The table lists the volume per atom, formation energy, maximum atomic spin moment and density of 12 crystals of space group P4mm, calculated with PBEsol in VASP.

| crystal | volume per atom (Å³) | formation energy (eV/atom) | max. spin moment of an atom (μB) | density (g/cm³) |
|---|---|---|---|---|
| CeDyFe2Si2 | 17.139 | −0.68 | 4.697 | 7.597 |
| Al3CoNiCu | 11.955 | −0.52 | 0.387 | 6.068 |
| ZnCo3Au3Pd | 13.868 | 0.09 | 1.841 | 14.061 |
| Fe5Co6NiPt2 | 11.494 | −0.03 | 2.729 | 11.162 |
| CoIr3Si2Ge2 | 13.797 | −0.27 | 0.644 | 12.593 |
| TiSbO3 | 12.790 | −2.07 | 0.534 | 5.651 |
| NiPd | 12.574 | 0.03 | 0.787 | 10.903 |
| CrFeCu2Sb2 | 16.010 | 0.25 | 3.207 | 8.271 |
| LaSmSb2Te2 | 29.206 | −1.19 | 5.319 | 7.467 |
| Mn2Ag2SbAs | 17.510 | 0.16 | 3.623 | 8.255 |
| GaCoCu2 | 11.593 | −0.04 | 0.279 | 9.158 |
| Fe2CoPd | 12.072 | 0.00 | 2.899 | 9.527 |

Crystals with a larger maximum atomic spin moment generally have a larger volume per atom as well. Fe5Co6NiPt2 and TiSbO3 are one exception. Fe5Co6NiPt2 has the larger maximum atomic spin moment of the two, 2.729 μB compared with 0.534 μB, while its volume per atom, 11.494 Å³, is smaller than that of TiSbO3, 12.790 Å³. In addition, Fe2CoPd has a larger maximum atomic spin moment than CoIr3Si2Ge2 (2.899 μB and 0.644 μB, respectively) but a smaller volume per atom (12.072 Å³ and 13.797 Å³, respectively), which constitutes a further exception.